Oxygen-doped crystals: distance to the site's neighbours, change in volume per atom and substitution energy

Each row of the table is one of 12 oxygen-doped crystals. The columns hold distance to the site's neighbours, change in volume per atom and substitution energy. These were obtained from calculations with LDA in VASP.

| crystal | crystal structure | defect | mean distance to neighbours (Å) | change in volume (%) | substitution energy (eV) |
|---|---|---|---|---|---|
| Ag2F | CdI2 type | O-doped, cell of 27 atoms | 2.3133 | -0.47 | 1.71 |
| YSc2AlN4 | Pmmm | O-doped, cell of 32 atoms | 2.2629 | -0.37 | -3.39 |
| TaNb2CN2 | C2 | O-doped, +2.4% biaxial strain in the (100) plane, cell of 24 atoms | 2.2663 | 0.01 | -4.22 |
| TiMoN2 | P-6m2 | O-doped, cell of 36 atoms | 2.1501 | 0.07 | -1.16 |
| HfWN | P31m | O-doped, cell of 27 atoms | 2.1500 | 0.13 | -0.29 |
| Nb3B2 | P4/mbm | O-doped, cell of 30 atoms | 2.1305 | 0.27 | -0.85 |
| ScB2 | P6/mmm | O-doped, cell of 24 atoms | 2.0577 | 0.35 | -1.21 |
| GaInN2 | P3m1 | O-doped, +0.75% biaxial strain in the (0001) plane, cell of 36 atoms | 2.1058 | 0.49 | -2.15 |
| Mg2SiGeN4 | Pc | O-doped, cell of 32 atoms | 2.0245 | 1.17 | -0.86 |
| Ge2SiN4 | Pm | O-doped, cell of 28 atoms | 1.8791 | 1.66 | -0.34 |
| ZnGeN2 | R3m | O-doped, cell of 28 atoms | 2.0637 | 1.73 | -0.96 |
| MgB2 | P6/mmm | O-doped, cell of 24 atoms | 1.7984 | 3.65 | -1.92 |

Crystals with a larger change in volume per atom mostly have a smaller distance to the site's neighbours. The tendency does not hold for every pair. For O-doped ZnGeN2, the change in volume per atom is larger than for O-doped Mg2SiGeN4 (1.73 % and 1.17 %), but the distance to the site's neighbours is larger (2.0637 Å and 2.0245 Å). The change in volume per atom is largest for O-doped MgB2 (3.65 %) and smallest for O-doped Ag2F (-0.47 %). All defects are treated as neutral. The defect energies assume that atoms are exchanged with the pure elements.